### A computational survey of formation energy, density of states near the Fermi level and volume per atom in crystals of space group I4/mmm

Here I report calculated formation energy, density of states near the Fermi level and volume per atom for 14 crystals of space group I4/mmm. All values come from PBEsol calculations carried out in VASP.

| crystal | formation energy (eV/atom) | DOS within 0.2 eV of the Fermi level (states/eV per atom) | volume per atom (Å³) |
|---|---|---|---|
| Cs2AuF4 | -1.953 | 0.361 | 21.62 |
| Zn3Te2S | -0.235 | 0.260 | 20.99 |
| K2PdH4 | -0.314 | 0.175 | 18.11 |
| YAu2Si2 | -0.650 | 0.241 | 17.99 |
| InNi4Sn2Sb | 0.069 | 0.636 | 17.35 |
| Ta2Mo3 | -0.186 | 0.534 | 16.14 |
| Ta3NbRu4 | -0.275 | 0.805 | 15.54 |
| TiPd2 | -0.634 | 0.691 | 14.90 |
| Ti3Co4 | -0.177 | 1.218 | 12.53 |
| YSc4N5 | -2.002 | 0.029 | 11.87 |
| Co4Rh | 0.067 | 1.321 | 11.14 |
| Zn2Ni5Cu | -0.117 | 1.096 | 11.03 |
| ZrHf2TiN4 | -1.946 | 0.355 | 11.02 |
| Zr2Ti3N5 | -1.888 | 0.415 | 10.45 |

I find the highest density of states near the Fermi level for Co4Rh and the lowest for YSc4N5, at 1.321 states/eV per atom and 0.029 states/eV per atom respectively. Crystals with a higher formation energy tend to have a higher density of states near the Fermi level as well. An exception is found for K2PdH4 and Cs2AuF4: the formation energy of K2PdH4 is higher (-0.314 eV/atom against -1.953 eV/atom), yet its density of states near the Fermi level is lower (0.175 states/eV per atom against 0.361 states/eV per atom).